### Estimated Vickers hardness, mean nearest-neighbour distance, transverse speed of sound and longitudinal speed of sound of crystals that contain indium

Listed below are 13 crystals that contain indium together with their estimated Vickers hardness, mean nearest-neighbour distance, transverse speed of sound and longitudinal speed of sound. All values were calculated with MACE-MPA-0 using MACE.

```json
[
  {"crystal": "In5SbAs4 (R3m)", "estimated Vickers hardness (GPa)": 3, "mean nearest-neighbour distance (Å)": 2.70, "transverse speed of sound (km/s)": 1.87, "longitudinal speed of sound (km/s)": 3.703},
  {"crystal": "Ga3InSb4 (Pmm2)", "estimated Vickers hardness (GPa)": 4, "mean nearest-neighbour distance (Å)": 2.71, "transverse speed of sound (km/s)": 2.08, "longitudinal speed of sound (km/s)": 3.808},
  {"crystal": "In7Sb3P4 (R3m)", "estimated Vickers hardness (GPa)": 3, "mean nearest-neighbour distance (Å)": 2.65, "transverse speed of sound (km/s)": 1.95, "longitudinal speed of sound (km/s)": 3.890},
  {"crystal": "Al2Ga3InSb6 (P3m1)", "estimated Vickers hardness (GPa)": 4, "mean nearest-neighbour distance (Å)": 2.70, "transverse speed of sound (km/s)": 2.18, "longitudinal speed of sound (km/s)": 4.003},
  {"crystal": "GaIn5As5P (P3m1)", "estimated Vickers hardness (GPa)": 3, "mean nearest-neighbour distance (Å)": 2.62, "transverse speed of sound (km/s)": 2.08, "longitudinal speed of sound (km/s)": 4.041},
  {"crystal": "AlGa2InSb3P (Pm)", "estimated Vickers hardness (GPa)": 4, "mean nearest-neighbour distance (Å)": 2.56, "transverse speed of sound (km/s)": 2.22, "longitudinal speed of sound (km/s)": 4.085},
  {"crystal": "GaIn3As3N (Pmm2)", "estimated Vickers hardness (GPa)": 3, "mean nearest-neighbour distance (Å)": 2.45, "transverse speed of sound (km/s)": 2.00, "longitudinal speed of sound (km/s)": 4.090},
  {"crystal": "AlGa2In2As5 (Cm)", "estimated Vickers hardness (GPa)": 4, "mean nearest-neighbour distance (Å)": 2.52, "transverse speed of sound (km/s)": 2.28, "longitudinal speed of sound (km/s)": 4.337},
  {"crystal": "GaIn4As2P3 (R3m)", "estimated Vickers hardness (GPa)": 4, "mean nearest-neighbour distance (Å)": 2.57, "transverse speed of sound (km/s)": 2.31, "longitudinal speed of sound (km/s)": 4.444},
  {"crystal": "In3AsP2 (P3m1)", "estimated Vickers hardness (GPa)": 4, "mean nearest-neighbour distance (Å)": 2.60, "transverse speed of sound (km/s)": 2.30, "longitudinal speed of sound (km/s)": 4.486},
  {"crystal": "GaIn3SbP3 (Amm2)", "estimated Vickers hardness (GPa)": 4, "mean nearest-neighbour distance (Å)": 2.52, "transverse speed of sound (km/s)": 2.37, "longitudinal speed of sound (km/s)": 4.520},
  {"crystal": "InBP2 (R3m)", "estimated Vickers hardness (GPa)": 3, "mean nearest-neighbour distance (Å)": 2.13, "transverse speed of sound (km/s)": 2.30, "longitudinal speed of sound (km/s)": 4.882},
  {"crystal": "Ga3InP4 (P-43m)", "estimated Vickers hardness (GPa)": 6, "mean nearest-neighbour distance (Å)": 2.43, "transverse speed of sound (km/s)": 3.11, "longitudinal speed of sound (km/s)": 5.627}
]
```

The mean nearest-neighbour distance of Ga3InSb4, 2.71 Å, is the largest value in the table. At the other end, 2.13 Å is obtained for InBP2. When the crystals are compared by longitudinal speed of sound, those with the higher values are mostly found to have a smaller mean nearest-neighbour distance. In3AsP2 and GaIn3As3N go against this. Although the longitudinal speed of sound of In3AsP2 (4.486 km/s) is higher than that of GaIn3As3N (4.090 km/s), a larger mean nearest-neighbour distance is obtained for In3AsP2: 2.60 Å against 2.45 Å.